# Data set on point defects in crystals that contain silicon, with change in volume per atom and maximum gap near the Fermi level

The table lists change in volume per atom and maximum gap near the Fermi level for 8 point defects in crystals that contain silicon, all calculated with r2SCAN in the unnamed plane-wave code.

```
crystal     crystal structure                      defect  change in volume (%)  max. gap near the Fermi level (eV)
ZnSiO3                    R-3                      25% Sn                 6.918                                3.79
In2Si2O7                 C2/m  Br-doped, cell of 44 atoms                 4.463                                3.16
Si3Ge2SnN8                 Pm  Al-doped, cell of 28 atoms                 1.966                                2.70
SiC                    P6_3mc                    3.12% Sn                 1.519                                2.00
MgSiP2                  I-42d   S-doped, cell of 40 atoms                -0.412                                1.62
SiGe4SnN8                 I-4  In-doped, cell of 28 atoms                 3.175                                1.27
Si7Sn                      R3                    12.5% Al                -0.420                                0.26
Si6GeSn                 P-42m  In-doped, cell of 32 atoms                 1.401                                0.21
```

At the top of the range in change in volume per atom stood ZnSiO3 with 25% Sn with 6.918 %, and at the bottom Si7Sn with 12.5% Al with -0.420 %. On the whole, a larger change in volume per atom went with a larger maximum gap near the Fermi level in this table. Against this tendency, In-doped SiGe4SnN8 had a larger change in volume per atom than SiC with 3.12% Sn (3.175 % and 1.519 %) but a smaller maximum gap near the Fermi level (1.27 eV and 2.00 eV).